# Band gaps of crystals of space group P6_3/mmc

We ran PBEsol in Quantum ESPRESSO on 6 crystals of space group P6_3/mmc. What came out is the band gaps you see in the table. We didn't relax the structures in this step. They'd been relaxed with PBE+D3(BJ) before. The mean atomic mass is here for reference. It's fixed by the formula, not computed.

```
crystal  mean atomic mass (u)  band gap (eV)
TaS2                       82           0.00
VS2                        38           0.00
ZrS2                       52           0.00
MoSe2                      85           0.70
MoS2                       53           0.72
WSe2                      114           0.83
```

Put the band gap next to the mean atomic mass. Mostly, when one goes up, so does the other. The trend isn't perfect. Compare MoS2 with TaS2. Band gap: 0.72 eV and 0.00 eV. Mean atomic mass: 53 u and 82 u. So MoS2 has the larger band gap, but its mean atomic mass is lower.